Each of the 11 films with (100) faces in this table comes with its density of states near the Fermi level and work function, as calculated with r2SCAN in VASP. These calculations start from structures that had already been relaxed with another method, LDA.

\begin{tabular}{lrrrr}
\hline
crystal & crystal structure & film & DOS within 0.2 eV of the Fermi level (states/eV per atom) & work function (eV) \\
\hline
Fe2Ni3(100) & C2/m & 3.5 Å & 0.71 & 4.60 \\
InPd2As(100) & Pmn2\_1 & 7.1 Å & 0.43 & 4.61 \\
LuNi2B2C(100) & I4/mmm & 5.1 Å & 0.47 & 4.29 \\
HfTi5N6(100) & C2/m & 13.5 Å & 0.38 & 3.06 \\
NiCu4(100) & C2/m & 10.7 Å & 0.46 & 4.64 \\
Co4Ru3(100) & C2/m & 4.1 Å & 2.08 & 4.82 \\
VO2(100) & P4\_2/mnm & 6.8 Å & 0.81 & 5.60 \\
TiTaAl4(100) & P2/m & 6.0 Å & 0.50 & 4.24 \\
Al2GaAsN2(100) & I-4m2 & 10.1 Å & 0.10 & 3.55 \\
TiWO4(100) & I-4m2 & 3.9 Å & 0.46 & 3.81 \\
LaPd2Sb2(100) & P4/nmm & 4.6 Å & 0.48 & 4.29 \\
\hline
\end{tabular}

VO2(100) has the largest work function in the table, at 5.60 eV, and HfTi5N6(100) the smallest, at 3.06 eV. A larger work function mostly comes with a higher density of states near the Fermi level. Compare InPd2As(100) with TiTaAl4(100). InPd2As(100) has a larger work function, 4.61 eV against 4.24 eV, and still its density of states near the Fermi level, at 0.43 states/eV per atom, is lower than that of TiTaAl4(100), at 0.50 states/eV per atom. Among the 3 crystals that contain titanium, the mean work function is 3.70 eV. The remaining crystals average 4.55 eV.